# A table of maximum gap near the Fermi level and distance to the site's neighbours for point defects in crystals that contain yttrium

For 16 point defects in crystals that contain yttrium, we calculate the maximum gap near the Fermi level and distance to the site's neighbours with r2SCAN, running the calculations in VASP, and collect the results in the table below.

| crystal | crystal structure | defect | max. gap near the Fermi level (eV) | mean distance to neighbours (Å) |
|---|---|---|---|---|
| YNbNi2Sn2 | R3m | Ba-doped, cell of 24 atoms | 0.27 | 3.141 |
| YAlAsP | Pmm2 | Te-doped, cell of 32 atoms | 0.91 | 2.883 |
| Y2PF3 | Cmmm | Si-doped, cell of 24 atoms | 0.99 | 2.853 |
| LiYSe2 | R-3m | 14.3% Zr | 1.75 | 2.748 |
| YN | rock salt | Se-doped, cell of 54 atoms | 0.60 | 2.660 |
| Y6ScGaN8 | C2/m | 12.5% O | 1.03 | 2.539 |
| YTiAl2O6 | R3 | 12.5% Pb | 1.62 | 2.415 |
| CsYCdSe3 | Cmcm | 16.7% Al | 2.66 | 2.396 |
| Y2AlGaN4 | P2/m | Pb-doped, cell of 32 atoms | 1.40 | 2.391 |
| Y2Sc5N7 | R-3m | 4.76% O | 0.48 | 2.374 |
| YSc4N5 | I4/m | 20% O | 0.81 | 2.337 |
| YSc4GaN6 | P2/m | O-doped, cell of 24 atoms | 0.93 | 2.295 |
| YSc2Al2N5 | R3m | O-doped, cell of 40 atoms | 0.76 | 2.239 |
| Y3Al2InN6 | P31m | 5.56% O | 1.38 | 2.199 |
| YScAlN3 | Cm | Ti-doped, cell of 24 atoms | 0.68 | 2.195 |
| Rb2NaYF6 | Fm-3m | Sc-doped, cell of 40 atoms | 7.71 | 2.032 |

Knowing the distance to the site's neighbours of a crystal here tells us little about its maximum gap near the Fermi level. The 9 crystals that contain nitrogen have a mean distance to the site's neighbours of 2.359 Å, while the others average 2.638 Å.